**Point defects in crystals that contain zirconium: calculated change in volume per atom and distance to the site's neighbours**

In this example we computed the change in volume per atom and distance to the site's neighbours of 14 point defects in crystals that contain zirconium. Every calculation used CHGNet 0.3.0+D3(BJ) and was run in the chgnet package.

| crystal | crystal structure | defect | change in volume (%) | mean distance to neighbours (Å) |
|---|---|---|---|---|
| ZrHfSe2S2 | P3m1 | Br-doped, cell of 24 atoms | 0.413 | 2.7643 |
| ZrHfSeS3 | P3m1 | Cl-doped, cell of 24 atoms | 0.018 | 2.6475 |
| ZrTi2S6 | P-3m1 | Bi-doped, cell of 36 atoms | 1.410 | 2.7082 |
| ZrHf2S6 | P-3m1 | Se-doped, cell of 36 atoms | 0.242 | 2.6656 |
| ZrHfO4 | Pc | 12.5% N | 1.449 | 2.2405 |
| Zr2HfTiO8 | I-42m | Nb-doped, cell of 60 atoms | −0.540 | 2.1302 |
| ZrHfSi2O8 | Cm | Pd-doped, cell of 36 atoms | 3.172 | 2.0045 |
| ZrHfTiGeO8 | Pm | 12.5% N | 1.288 | 2.0491 |
| ZrGeO4 | I-4m2 | Sc-doped, cell of 30 atoms | −0.992 | 2.0829 |
| ZrTiPb2O6 | I4mm | 8.33% F | 0.053 | 2.1850 |
| ZrSnSe2S2 | P3m1 | Ga-doped, cell of 24 atoms | −0.974 | 2.5737 |
| ZrSe2 | CdI2 type | 25% Sb | −0.966 | 2.9634 |
| BaZrO3 | cubic perovskite | Fe-doped, cell of 40 atoms | −1.480 | 2.0713 |
| ZrSnS4 | P-3m1 | 25% Nb | −1.955 | 2.5120 |

The largest distance to the site's neighbours in the table belonged to ZrSe2 with 25% Sb, with 2.9634 Å, and the smallest to Pd-doped ZrHfSi2O8, with 2.0045 Å. In this set of crystals, the change in volume per atom told us little about the distance to the site's neighbours. We saw no clear pattern between them.

It was also useful to average by group. For the 7 crystals that contain oxygen, the mean distance to the site's neighbours came to 2.1091 Å, compared with 2.6907 Å for the remaining crystals. The change in volume per atom alone did not fix the distance to the site's neighbours. For example, Sc-doped ZrGeO4 (−0.992 %) and Ga-doped ZrSnSe2S2 (−0.974 %) were very close in change in volume per atom, but their distance to the site's neighbours values, 2.0829 Å and 2.5737 Å, were clearly apart.